Crystals of space group R-3m: density of states near the Fermi level, formation energy, mean nearest-neighbour distance and Fermi velocity

Using the unnamed code with r2SCAN+rVV10, we calculated the density of states near the Fermi level, formation energy, mean nearest-neighbour distance and Fermi velocity of 8 crystals of space group R-3m. Here are the numbers.

```
crystal  DOS within 0.2 eV of the Fermi level (states/eV per atom)  formation energy (eV/atom)  mean nearest-neighbour distance (Å)  mean Fermi velocity (×10⁵ m/s)
CuMo                                                           0.7                       0.384                               2.6460                           6.100
V2GaC                                                          0.6                      -0.546                               2.1804                           3.305
AuSn2                                                          0.4                      -0.055                               2.7729                          10.554
PdIrO2                                                         0.2                      -0.517                               2.0143                           4.360
Nb2GaC                                                         0.4                      -0.553                               2.3420                           5.091
InPd                                                           0.4                      -0.438                               2.7805                           8.713
Hf2GaC                                                         0.3                      -0.863                               2.4230                           6.721
NiMo                                                           1.2                       0.274                               2.6436                           4.418
```

Crystals with a larger mean nearest-neighbour distance tend to have a higher Fermi velocity as well, though not in every case. One exception is CuMo compared with Hf2GaC: CuMo has the larger mean nearest-neighbour distance of the two (2.6460 Å against 2.4230 Å), yet its Fermi velocity is lower (6.100 ×10⁵ m/s against 6.721 ×10⁵ m/s). The largest mean nearest-neighbour distance in the table belongs to InPd (2.7805 Å), and the smallest to PdIrO2 (2.0143 Å).